Below are 13 crystals of space group Pnma. Their volume per atom, maximum atomic spin moment and formation energy come from calculations with PBE in VASP. The column with the mean atomic mass needs no calculation. The formula is enough to find it.

| crystal | volume per atom (Å³) | max. spin moment of an atom (μB) | mean atomic mass (u) | formation energy (eV/atom) |
|---|---|---|---|---|
| BaNiGe | 25.35 | 0.0 | 89.55 | −0.504 |
| LaVRhSn4 | 23.03 | 2.1 | 109.66 | −0.372 |
| YMnSb | 22.15 | 3.3 | 88.53 | −0.537 |
| HfNiSb | 17.66 | 0.0 | 119.65 | −0.505 |
| MgCrAs | 17.25 | 2.9 | 50.41 | −0.243 |
| InNi3Sn | 15.30 | 0.0 | 81.92 | −0.186 |
| VAsP | 14.39 | 0.0 | 52.28 | −0.377 |
| Cr2SiP4 | 13.30 | 0.0 | 36.57 | −0.252 |
| MnCoGe | 13.00 | 3.2 | 62.17 | −0.185 |
| TaFeP | 12.69 | 0.0 | 89.26 | −0.854 |
| MnRu3Si3 | 12.65 | 1.8 | 63.20 | −0.455 |
| TiFeP | 12.27 | 0.0 | 44.90 | −1.077 |
| MgRuO3 | 10.22 | 0.1 | 34.67 | −1.618 |

There is a trend in the table. Crystals with a larger volume per atom tend to have a higher mean atomic mass. An exception is MgCrAs. Its volume per atom is larger than that of TaFeP, at 17.25 Å³ against 12.69 Å³. Its mean atomic mass is lower, though, at 50.41 u against 89.26 u.

One more exception is Cr2SiP4 compared with MnRu3Si3. Its volume per atom is larger, 13.30 Å³ against 12.65 Å³. Its mean atomic mass is lower, 36.57 u against 63.20 u. Of all the crystals, BaNiGe has the largest volume per atom (25.35 Å³). MgRuO3 has the smallest volume per atom (10.22 Å³). 3 crystals in the table contain nickel. Their mean volume per atom is 19.44 Å³. The other crystals have a mean volume per atom of 15.10 Å³.